We run UPET with PET-OMAD-S on 10 crystals of space group P3m1 and report their calculated bulk modulus, elastic constant C13 and elastic constant C11 in the table.

| crystal | bulk modulus (GPa) | C13 (GPa) | C11 (GPa) |
|---|---|---|---|
| Ga3InSb3As | 48 | 26.6 | 77.9 |
| In3As2P | 56 | 31.2 | 98.3 |
| Ga3As2P | 68 | 33.9 | 128.6 |
| Al3As2P | 72 | 38.6 | 130.2 |
| Zn2CdTeS2 | 59 | 38.9 | 93.2 |
| AlWPC | 153 | 93.4 | 256.5 |
| Ag9Au5 | 131 | 97.3 | 188.5 |
| AlMoN2 | 234 | 142.6 | 321.0 |
| Zr2TaC2N | 244 | 163.1 | 440.1 |
| Ti2MoCN2 | 269 | 199.1 | 452.6 |

Where the bulk modulus is higher, the elastic constant C11 is usually higher too. Zn2CdTeS2 and In3As2P run against this tendency: Zn2CdTeS2 has the higher bulk modulus of the two (59 GPa against 56 GPa), yet its elastic constant C11, 93.2 GPa, is lower than that of In3As2P, 98.3 GPa. These results leave open whether all of the crystals can be made. Several exist only on paper.